The mean nearest-neighbour distance and electron affinity of 17 sheets that contain zirconium were calculated with optB88-vdW. The program was CP2K 2026.2. The results are in the table.

```
crystal             form  mean nearest-neighbour distance (Å)  electron affinity (eV)
ZrSnS4      single layer                               2.5794                   6.612
ZrHf4TiS12  single layer                               2.5118                   5.790
ZrHfSnSeS5  single layer                               2.5531                   5.781
ZrHfSnS6    single layer                               2.5303                   5.764
ZrHfS4          2 layers                               2.5545                   5.676
Zr2PtSnS8   single layer                               2.4891                   5.658
ZrHfSnSe6   single layer                               2.6742                   5.622
ZrS2        single layer                               2.5770                   5.580
ZrHf2S6     single layer                               2.5515                   5.503
Zr2HfTiSe8  single layer                               2.6436                   5.474
ZrSeS       single layer                               2.6217                   5.364
ZrSe2       single layer                               2.7122                   5.308
ZrHfSe4     single layer                               2.6850                   5.303
ZrHfSe2S2   single layer                               2.5968                   5.299
ZrNCl           2 layers                               2.3525                   5.107
ZrIN        single layer                               2.4737                   4.700
ZrO2        single layer                               2.1292                   3.679
```

The electron affinity ranges from 3.679 eV for ZrO2 to 6.612 eV for ZrSnS4. Compare the mean nearest-neighbour distance with the electron affinity. No clear pattern appears. The mean electron affinity is 5.703 eV for the 10 crystals that contain sulfur. For the others it is 5.028 eV.